The band gaps of 9 crystals of space group P2/m are given below. These values come from calculations with mBJ in VASP. All crystal structures had been optimized with PBE before the calculations. The calculations do not produce the mean atomic mass. That value is fixed by the composition of each crystal.

```
crystal	band gap (eV)	mean atomic mass (u)
Pb4TeSeS2	0.908	137.44
Pb4TeSeSO	0.332	135.43
CsRbCdSnI6	1.451	121.09
Ga2AsP	0.968	61.34
SrCuF3	2.990	41.63
Sc3InN4	1.557	38.21
YSc4GaN6	1.325	35.21
Li5PCl2	3.020	17.07
Li5NCl2	3.647	14.95
```

- The band gap and the mean atomic mass are roughly opposed here. A larger band gap generally comes with a lower mean atomic mass.
- An example against the trend is SrCuF3 compared with YSc4GaN6. With 2.990 eV against 1.325 eV, SrCuF3 has the larger band gap. Its mean atomic mass, however, is higher: 41.63 u against 35.21 u.
- The largest band gap in the table belongs to Li5NCl2, at 3.647 eV. The smallest belongs to Pb4TeSeSO, at 0.332 eV.

We should keep one limit in mind. The calculations say nothing about whether each crystal can be made. Some are purely theoretical.